# Calculated band gap and mean nearest-neighbour distance of crystals that contain aluminium

This table covers 9 crystals that contain aluminium. Its columns give the band gap and mean nearest-neighbour distance, computed with PBE+D3(BJ) using SIESTA 5.4.2.

| crystal | band gap (eV) | mean nearest-neighbour distance (Å) |
|---|---|---|
| AlGa3Sb4 (Cc) | 0.2 | 2.6705 |
| AlGaIn2As4 (Pmm2) | 0.3 | 2.5290 |
| AlGaIn2As4 (P-42m) | 0.3 | 2.5272 |
| Al8SbP7 (Cm) | 0.8 | 2.3837 |
| AlB3P4 (P-43m) | 1.0 | 2.0575 |
| AlGa2In3N6 (Cm) | 0.7 | 2.0092 |
| Mg2Al3GaO8 (R-3m) | 4.3 | 1.9437 |
| AlGa2N3 (R3) | 2.5 | 1.9234 |
| Al3BN4 (P-43m) | 3.3 | 1.7374 |

AlGa3Sb4 has the largest mean nearest-neighbour distance here, 2.6705 Å. Al3BN4 has the smallest, 1.7374 Å. Now compare the mean nearest-neighbour distance with the band gap. Crystals whose mean nearest-neighbour distance is larger mostly have a smaller band gap. This is a tendency, not a strict rule. Compare Al8SbP7 with AlGa2In3N6. The mean nearest-neighbour distance is 2.3837 Å for Al8SbP7 and 2.0092 Å for AlGa2In3N6. The band gap is 0.8 eV for Al8SbP7 and 0.7 eV for AlGa2In3N6. So here the trend breaks, since the band gap of Al8SbP7 is larger.